### Calculated mean nearest-neighbour distance, formation energy and density of crystals of four elements

The mean nearest-neighbour distance, formation energy and density given here for 12 crystals of four elements are results of PBEsol calculations run in VASP. The mean atomic mass is given by the composition and needs no calculation.

| crystal | mean atomic mass (u) | mean nearest-neighbour distance (Å) | formation energy (eV/atom) | density (g/cm³) |
|---|---|---|---|---|
| Cs2AuBiI6 (P4/mmm) | 143 | 3.1680 | -0.937 | 5.559 |
| Hf2CoCuSn2 (P3m1) | 119 | 2.6117 | -0.447 | 11.153 |
| In3Sn4SbSe10 (Pm) | 96 | 2.7569 | -0.393 | 6.042 |
| Co2W2BP (Pmn2_1) | 88 | 2.2267 | -0.506 | 13.309 |
| AlAgTeSe (I2_12_12_1) | 85 | 2.5271 | -0.420 | 5.267 |
| GaInAsN (Pc) | 68 | 2.1422 | 0.009 | 6.039 |
| NaMg2AlSe4 (I-42m) | 52 | 2.4918 | -1.094 | 3.289 |
| Ru2NClF2 (Pmmm) | 48 | 2.0805 | -0.596 | 5.985 |
| Y2Al2In3N7 (R3m) | 48 | 2.2618 | -0.721 | 6.738 |
| KNbNCl (P-6m2) | 45 | 2.4508 | -0.601 | 4.630 |
| ZrZn2GeO6 (R3) | 39 | 1.9376 | -2.137 | 6.116 |
| Ti8Al4CN3 (P-3m1) | 34 | 2.2569 | -1.166 | 4.327 |

Cs2AuBiI6 has the largest mean nearest-neighbour distance in the set, 3.1680 Å, while ZrZn2GeO6 has the smallest mean nearest-neighbour distance, 1.9376 Å. Crystals with a larger mean nearest-neighbour distance tend to have a higher mean atomic mass. An exception appears when KNbNCl is compared with GaInAsN. With a mean nearest-neighbour distance of 2.4508 Å against 2.1422 Å, KNbNCl has the larger mean nearest-neighbour distance, while its mean atomic mass (45 u) is lower than that of GaInAsN (68 u). Co2W2BP and Ti8Al4CN3 have nearly the same mean nearest-neighbour distance (2.2267 Å and 2.2569 Å) but clearly different mean atomic masses (88 u and 34 u).